Here we collect minimum direct gap, minimum optical phonon frequency and maximum zone-centre phonon frequency without LO shift of 8 crystals that contain germanium, each value calculated with PBEsol using the unnamed code.

```
crystal,structure,minimum direct gap (eV),min. optical phonon at Γ (cm⁻¹),"max. phonon at Γ, no LO shift (cm⁻¹)"
MgGeSb2,I-42d,0.30,37.1,254.2
CsGeI3,R3m,0.75,22.5,130.2
Ti4PdPt3Ge4,P-43m,0.87,104.8,288.9
Hf2GeN4,I-42d,1.53,78.4,777.0
TiPtGe,half-Heusler,1.80,198.5,247.1
HfSiGeSnO8,Imm2,1.94,50.6,830.6
Ge2SnO6,C222,2.55,-114.7,998.7
Sc2Ge2O7,C2/m,4.41,-57.9,993.1
```

We see a general tendency for a larger minimum direct gap to go with a higher maximum zone-centre phonon frequency without LO shift. Not every pair follows the pattern. For TiPtGe and Ti4PdPt3Ge4, the minimum direct gaps are 1.80 eV and 0.87 eV, so TiPtGe has the larger minimum direct gap, yet the maximum zone-centre phonon frequencies without LO shift are 247.1 cm⁻¹ and 288.9 cm⁻¹, and the maximum zone-centre phonon frequency without LO shift of TiPtGe is the lower one. The minimum direct gap spans from 0.30 eV for MgGeSb2 to 4.41 eV for Sc2Ge2O7. For the 3 entries that contain oxygen, the mean minimum direct gap comes to 2.97 eV. The other entries give 1.05 eV.

Any negative frequency in this table marks an imaginary mode, and an imaginary mode tells us the structure is not stable in this form.